Calculated Debye temperature, density and bulk modulus for crystals of space group R3m

The table lists 12 crystals of space group R3m. For each, it gives the Debye temperature, density and bulk modulus. All values were calculated with PET-MAD-S 1.6 in UPET.

```
crystal      elastic Debye temperature (K)  density (g/cm³)  bulk modulus (GPa)
K4HgAsP                              156.8              3.0               17.11
CuAgBr2                               98.1              5.3               39.15
Al2In3Sb4P                           230.3              4.9               49.47
Mg2BeCd4Se7                          214.5              4.8               50.34
Zn4CdTeSe4                           240.2              5.4               53.63
GaIn4Sb2P3                           243.9              5.1               53.75
VGe2Sb                               228.2              6.7               54.72
VAlGe2                               185.9              4.9               65.36
Al3B2Sb3As2                          348.2              4.6               68.51
Zn4HgS5                              287.3              5.0               69.78
HfTiSiN                              466.7              8.1              163.56
ZrMoSiC                              515.6              6.5              187.83
```

A higher Debye temperature mostly goes with a higher bulk modulus. The link is not strict. Al2In3Sb4P and VAlGe2 break this trend. Al2In3Sb4P has the higher Debye temperature of the two, 230.3 K against 185.9 K. Yet its bulk modulus is lower: 49.47 GPa against 65.36 GPa. The top value of the bulk modulus belongs to ZrMoSiC: 187.83 GPa. The bottom value belongs to K4HgAsP: 17.11 GPa.